**The volume per atom and density of crystals of space group P6/mmm that contain antimony**

This table collects calculated values of volume per atom and density for 8 crystals of space group P6/mmm that contain antimony. The calculations used PBEsol as implemented in VASP.

```json
[
  {"crystal": "SiSb", "volume per atom (Å³)": 22.08, "density (g/cm³)": 5.63},
  {"crystal": "GaSb", "volume per atom (Å³)": 23.52, "density (g/cm³)": 6.76},
  {"crystal": "ZnSb", "volume per atom (Å³)": 22.83, "density (g/cm³)": 6.81},
  {"crystal": "YSb2", "volume per atom (Å³)": 26.12, "density (g/cm³)": 7.05},
  {"crystal": "Sb", "volume per atom (Å³)": 27.88, "density (g/cm³)": 7.25},
  {"crystal": "InSb2", "volume per atom (Å³)": 26.85, "density (g/cm³)": 7.39},
  {"crystal": "InTlSb4", "volume per atom (Å³)": 27.27, "density (g/cm³)": 8.18},
  {"crystal": "TlSb2", "volume per atom (Å³)": 27.66, "density (g/cm³)": 8.96}
]
```

The volume per atom is largest for Sb (27.88 Å³). It is smallest for SiSb (22.08 Å³). The density and the volume per atom mostly rise together in this table. Compare InTlSb4 with Sb. The density is 8.18 g/cm³ for InTlSb4 and 7.25 g/cm³ for Sb. The volume per atom, however, is 27.27 Å³ for InTlSb4 and 27.88 Å³ for Sb, so it is smaller for InTlSb4. Dividing the mean atomic mass by the volume per atom gives the density. If the mass is in u and the volume in Å³, the ratio must be multiplied by 1.6605 to obtain g/cm³.